Mean nearest-neighbour distance, basal-plane phonon-limited resistivity at 300 K and Drude plasma energy computed for crystals that contain platinum

We calculated the mean nearest-neighbour distance, basal-plane phonon-limited resistivity at 300 K and Drude plasma energy of 14 crystals that contain platinum with r2SCAN, using the unnamed code, and the results are collected in the following table.

```
crystal            mean nearest-neighbour distance (Å)  basal-plane phonon-limited resistivity at 300 K (μΩ cm)  Drude plasma energy (eV)
CuPt (R-3m)                                       2.65                                                        3                     7.218
LiPt (WC type)                                    2.63                                                        3                     7.061
Cu3AgPt2 (P3m1)                                   2.60                                                        3                     7.055
Pt2Si (I4/mmm)                                    2.47                                                        5                     7.356
PtRh (P4/mmm)                                     2.74                                                        8                     9.127
PtRu2 (CdI2 type)                                 2.61                                                        8                     8.168
Pt3Re (I4/mmm)                                    2.74                                                        9                     5.962
NbPtRu2 (P4/mmm)                                  2.75                                                       11                     6.094
CuPt3 (P4/mmm)                                    2.67                                                       12                     7.185
TaAlCoPt (P4mm)                                   2.54                                                       16                     4.591
CaPt5 (P6/mmm)                                    2.75                                                       20                     5.072
BaGa3Pt (I4mm)                                    2.73                                                       21                     5.101
PtRu (WC type)                                    2.71                                                       24                     6.754
Pt4Mo (I4/m)                                      2.74                                                       27                     4.055
```

The Drude plasma energy ranges from 4.055 eV for Pt4Mo to 9.127 eV for PtRh. As a rule, though not without exceptions, crystals whose basal-plane phonon-limited resistivity at 300 K is higher have a lower Drude plasma energy. An exception is PtRh: its basal-plane phonon-limited resistivity at 300 K (8 μΩ cm) is higher than that of LiPt (3 μΩ cm), yet its Drude plasma energy (9.127 eV) is higher than that of LiPt (7.061 eV).